**A comparison of minimum direct gaps in crystals of two elements**

The table below lists the minimum direct gaps of 12 crystals of two elements, calculated with PBE+D3 in SIESTA 5.4.2. Prior to these calculations, all structures were relaxed with PBEsol. The mean atomic mass is determined by the formula of each crystal and is therefore independent of the calculations.

| crystal | structure | minimum direct gap (eV) | mean atomic mass (u) |
|---|---|---|---|
| B6O | R-3m | 1.97 | 11.55 |
| SiO2 | Cc | 5.88 | 20.03 |
| SiO2 | rutile | 5.05 | 20.03 |
| MgO | rock salt | 4.69 | 20.15 |
| Ga2O3 | C2/m | 2.23 | 37.49 |
| AlAs | zinc blende | 2.14 | 50.95 |
| Sn3N4 | P31c | 0.39 | 58.88 |
| Rb2S | Pnma | 2.19 | 67.67 |
| AlSb | zinc blende | 1.70 | 74.37 |
| Rb2Se3 | Cmc2_1 | 0.90 | 81.57 |
| In2Se3 | P6_1 | 1.13 | 93.31 |
| Te4Se5 | P1 | 0.21 | 100.58 |

An inverse relation between mean atomic mass and minimum direct gap is apparent. Crystals whose mean atomic mass is higher generally have a smaller minimum direct gap, though not in every case. An exception is MgO. Its mean atomic mass (20.15 u) is higher than that of B6O (11.55 u), yet its minimum direct gap, 4.69 eV, is larger than the 1.97 eV of B6O. Of the crystals in the table, 5 contain oxygen. Their minimum direct gap averages 3.96 eV, against 1.24 eV for the others. The minimum direct gap ranges from 0.21 eV for Te4Se5 to 5.88 eV for SiO2 (Cc).